For 11 silver-doped crystals, change in volume per atom, distance to the site's neighbours, density of states near the Fermi level and substitution energy were calculated with PBEsol, using VASP.

```
crystal,crystal structure,defect,change in volume (%),mean distance to neighbours (Å),DOS within 0.4 eV of the Fermi level (states/eV per atom),substitution energy (eV)
MgAl7,R-3m,"Ag-doped, cell of 32 atoms",-1.4,2.911,0.396,-0.540
CdSnP2,R3m,"Ag-doped, cell of 28 atoms",-1.2,2.414,0.194,0.658
Nb2Cd3P4,P-43m,"Ag-doped, cell of 36 atoms",-0.5,2.435,0.558,-0.153
MgGaAu,P-62m,"Ag-doped, cell of 27 atoms",-0.3,2.735,0.285,0.754
FeNi6Pt,Fm-3m,"Ag-doped, cell of 32 atoms",0.2,2.531,1.172,1.338
Ta2W2Mo,R3m,"Ag-doped, cell of 35 atoms",0.4,2.788,0.583,2.517
FeRh,CsCl type,"Ag-doped, cell of 32 atoms",0.6,2.613,1.092,1.021
SrIr2,cubic Laves,"Ag-doped, cell of 24 atoms",1.0,2.805,0.844,-0.073
Li2ZnPd4Sn,R-3m,"Ag-doped, cell of 32 atoms",1.2,2.714,0.358,1.134
Al3NiPtRh,Amm2,"Ag-doped, cell of 24 atoms",2.4,2.666,0.423,1.217
CoNi3Si8,Pm-3m,"Ag-doped, cell of 24 atoms",4.6,2.485,0.261,3.547
```

The density of states near the Fermi level is highest for Ag-doped FeNi6Pt, at 1.172 states/eV per atom, and lowest for Ag-doped CdSnP2, at 0.194 states/eV per atom. The density of states near the Fermi level does not follow the distance to the site's neighbours in any clear way here.